Here we compare 20 point defects in crystals that contain indium. For each, the table gives the change in volume per atom, substitution energy and distance to the site's neighbours. These were calculated with r2SCAN, using the unnamed plane-wave code.

```
crystal      crystal structure                                                             defect  change in volume (%)  substitution energy (eV)  mean distance to neighbours (Å)
In3AgP2Se2               P-4m2                                         Pb-doped, cell of 32 atoms                  1.52                     1.597                           2.7096
In2Ni3Se2                 R-3m                                         Pt-doped, cell of 28 atoms                  1.54                    -0.272                           2.4264
InP                zinc blende                                         Sb-doped, cell of 32 atoms                  1.53                     2.437                           2.7094
ScGa2InO6                   R3                                         Ge-doped, cell of 40 atoms                 -0.18                     7.260                           1.9919
In2S3                     R-3c                                         Sb-doped, cell of 40 atoms                  2.03                     2.809                           2.8399
ScAlIn2N4                 P2/m  Cd-doped, −1% biaxial strain in the (001) plane, cell of 32 atoms                  0.04                     2.021                           2.3207
ZnInAsSe                   R3m                                         Ga-doped, cell of 28 atoms                  1.31                     1.232                           2.6187
AlGa3In2As6               P3m1                                         Mg-doped, cell of 48 atoms                  0.47                     0.549                           2.5610
In2Pt             antifluorite                                         Hg-doped, cell of 24 atoms                  0.10                     0.822                           2.8238
Al2GaInP4                  R3m                                         Cd-doped, cell of 32 atoms                  1.20                     2.021                           2.5129
ScInTe2                    R3m                                         As-doped, cell of 28 atoms                 -1.95                     0.775                           2.7471
Ti3In                 P6_3/mmc                                         Sn-doped, cell of 24 atoms                 -0.20                    -0.643                           2.9360
InCuSe2                  I-42d                                          S-doped, cell of 32 atoms                 -0.90                    -0.172                           2.4039
GaIn3BiAs3                Amm2                                         Se-doped, cell of 32 atoms                  1.35                    -0.133                           2.7807
Ga5InN6                   P3m1                                          O-doped, cell of 36 atoms                  1.02                    -0.905                           2.0470
Sc4In3N7                  C2/m                                          O-doped, cell of 28 atoms                 -0.04                    -2.285                           2.3349
RbIn2Au4                I4/mcm                                         Cs-doped, cell of 28 atoms                  1.25                     0.210                           3.5439
GaInSbN                    R3m                                         Si-doped, cell of 28 atoms                  0.19                     0.025                           1.7470
LaInPd2               P6_3/mmc                                         Lu-doped, cell of 32 atoms                 -1.56                     0.146                           3.0224
Sc3InN4                   C2/m                                         Sn-doped, cell of 48 atoms                 -0.30                     0.760                           2.2357
```

Compare the substitution energy with the change in volume per atom. No clear pattern connects the two in this table. Of all crystals in the table, Ge-doped ScGa2InO6 has the highest substitution energy, at 7.260 eV. The lowest substitution energy belongs to O-doped Sc4In3N7, at -2.285 eV. We treat only neutral defects. The energies assume atoms come from or go to the pure elements.